## Table of mean nearest-neighbour distance and density for crystals of four elements

Calculations with r2SCAN in VASP gave the mean nearest-neighbour distance and density listed here for 18 crystals of four elements. The mean atomic mass came from the formula, not from the calculations.

```
crystal,structure,mean nearest-neighbour distance (Å),density (g/cm³),mean atomic mass (u)
HfTa2W4N7,C2/m,2.144,15.127,98.13
TiTa7Al2C6,P3m1,2.268,11.754,90.03
Hg4TeSeS2,Pmmm,2.819,9.390,134.13
W3MoSi7Ge,Amm2,2.590,9.312,76.39
Hf3Nb3Al2C4,P3m1,2.332,8.884,76.35
NbPb2AsO6,Pmm2,1.989,7.568,67.82
HgSnTeSe,Ima2,2.846,7.335,131.47
CdSn2Pb3Te6,Cmmm,3.131,7.294,144.75
CdAu2GeSe4,Amm2,2.495,7.038,111.86
TiNbCN,I-4m2,2.143,6.601,41.70
MgHg3Te2S2,P3m1,2.627,6.593,118.17
LaY2BiSe4,P4/mmm,2.990,6.534,105.20
AlCo2SiGe,P3m1,2.323,6.483,49.11
CdHgAs2P2,C222,2.398,6.021,87.47
AlIn3Sb3P,Amm2,2.625,5.102,95.96
Cs2Tl2Br3Cl3,Fmm2,2.959,4.537,102.06
Mg3CdSeS3,Amm2,2.481,3.103,45.06
CaMgHN,Imma,2.154,2.443,19.85
```

Where the mean atomic mass was higher, the mean nearest-neighbour distance was usually larger too. HfTa2W4N7 and Mg3CdSeS3 went against this. HfTa2W4N7 had the higher mean atomic mass, 98.13 u against 45.06 u, but its mean nearest-neighbour distance, 2.144 Å, was smaller than the 2.481 Å of Mg3CdSeS3. The tendency also failed for Hg4TeSeS2 and LaY2BiSe4. Here Hg4TeSeS2 was the crystal with the higher mean atomic mass, 134.13 u compared with 105.20 u, and still its mean nearest-neighbour distance was smaller than that of LaY2BiSe4: 2.819 Å against 2.990 Å. At the top of the range in mean nearest-neighbour distance stood CdSn2Pb3Te6 with 3.131 Å, and at the bottom NbPb2AsO6 with 1.989 Å.